The table gives calculated mean nearest-neighbour distance, formation energy and density of states near the Fermi level for 10 crystals of space group Pmmm. The calculations were done in VASP at the PBEsol level. The mean atomic mass column is simply worked out from each formula.

\begin{tabular}{lrrrr}
\hline
crystal & mean atomic mass (u) & mean nearest-neighbour distance (Å) & formation energy (eV/atom) & DOS within 0.2 eV of the Fermi level (states/eV per atom) \\
\hline
Cr3AlB4 & 28.28 & 1.9482 & -0.49 & 0.48 \\
BaSrTiNbO6 & 46.17 & 2.1569 & -3.15 & 0.21 \\
CaCuTeO & 61.81 & 2.3539 & -0.72 & 0.44 \\
MnNi5CuPt & 75.88 & 2.4828 & -0.04 & 1.35 \\
Ti2TaPtSi4 & 73.01 & 2.5346 & -0.49 & 0.75 \\
Fe2Ni3Au3 & 109.83 & 2.5959 & 0.12 & 1.25 \\
NbCoRhRu & 88.95 & 2.6502 & -0.28 & 0.90 \\
Zr2HfTaSi4 & 81.78 & 2.6656 & -0.52 & 0.50 \\
Al5W3 & 85.80 & 2.6668 & 0.03 & 0.50 \\
Ta2AlIr & 145.28 & 2.7363 & -0.43 & 0.63 \\
\hline
\end{tabular}

When we compare the formation energy with the density of states near the Fermi level, we see that a higher formation energy usually comes with a higher density of states near the Fermi level. This does not hold for Al5W3 and Ti2TaPtSi4, though: the formation energy of Al5W3 is higher (0.03 eV/atom compared with -0.49 eV/atom), yet its density of states near the Fermi level is lower than that of Ti2TaPtSi4 (0.50 states/eV per atom compared with 0.75 states/eV per atom). The highest density of states near the Fermi level we found belongs to MnNi5CuPt, at 1.35 states/eV per atom. The lowest belongs to BaSrTiNbO6, at 0.21 states/eV per atom.